Consider the 7 crystals that contain chlorine in the table below, whose mean nearest-neighbour distance and band gap have been obtained from r2SCAN calculations run in VASP. Unlike the other columns, the mean atomic mass needs no calculation of this kind, since it follows from the formula.

| crystal | structure | mean nearest-neighbour distance (Å) | mean atomic mass (u) | band gap (eV) |
|---|---|---|---|---|
| Cs2Sr2BrCl5 | I4/mmm | 3.08 | 69.82 | 5.4 |
| Cs2Cd2Br5Cl | I4/mmm | 2.95 | 92.56 | 1.5 |
| PbCl2 | rutile | 2.89 | 92.70 | 3.5 |
| Cs2ZrCl6 | Fm-3m | 2.75 | 63.30 | 4.1 |
| K3NaCuCl6 | R-3m | 2.66 | 37.87 | 0.0 |
| MgCdAsCl | P3m1 | 2.54 | 61.77 | 0.0 |
| TiPtP2Cl2 | P2/m | 2.30 | 62.63 | 0.0 |

There is a general tendency for the mean nearest-neighbour distance to be larger in crystals whose band gap is larger, even if not every pair follows it. One exception is Cs2ZrCl6 compared with Cs2Cd2Br5Cl. Its band gap of 4.1 eV exceeds the 1.5 eV of Cs2Cd2Br5Cl, while its mean nearest-neighbour distance of 2.75 Å is smaller than the 2.95 Å of Cs2Cd2Br5Cl. Among the crystals, 3 contain caesium. Their mean band gap is 3.7 eV, against 0.9 eV for the others.